### Computed band gap, electron affinity and ionisation energy for films with (110) faces

Below are the calculated band gap, electron affinity and ionisation energy of 9 films with (110) faces. All values come from HSE06@PBE calculations in GPAW 26.7.0. The crystal structures were relaxed beforehand with PBE.

| crystal | crystal structure | film | band gap (eV) | electron affinity (eV) | ionisation energy (eV) |
|---|---|---|---|---|---|
| SiGe(110) | zinc blende | 5.9 Å, H-capped | 2.17 | 2.9 | 5.098 |
| SiO2(110) | rutile | 15.0 Å | 5.82 | 3.5 | 9.289 |
| SnS2(110) | Fd-3m | 7.9 Å | 1.83 | 4.8 | 6.650 |
| Li2O(110) | antifluorite | 13.1 Å | 4.86 | 1.3 | 6.154 |
| Si2N2O(110) | Cmc2_1 | 9.4 Å | 5.07 | 2.6 | 7.676 |
| NaCl(110) | rock salt | 8.0 Å | 5.59 | 1.8 | 7.389 |
| Pb2SeS(110) | P4mm | 15.3 Å | 1.18 | 3.6 | 4.762 |
| CaHF(110) | half-Heusler | 7.7 Å | 4.99 | 0.8 | 5.783 |
| BaSrO2(110) | P4/mmm | 13.6 Å | 3.27 | 1.0 | 4.258 |

In general, the ionisation energy is higher where the band gap is larger. The tendency fails for CaHF(110) and SnS2(110). Although CaHF(110) has the larger band gap, 4.99 eV against 1.83 eV, its ionisation energy of 5.783 eV is lower than the 6.650 eV of SnS2(110). Of the crystals in the table, 4 contain oxygen. Their mean band gap is 4.75 eV, while the others average 3.15 eV. SiO2(110) shows the largest band gap in the table, 5.82 eV, while Pb2SeS(110) shows the smallest, 1.18 eV.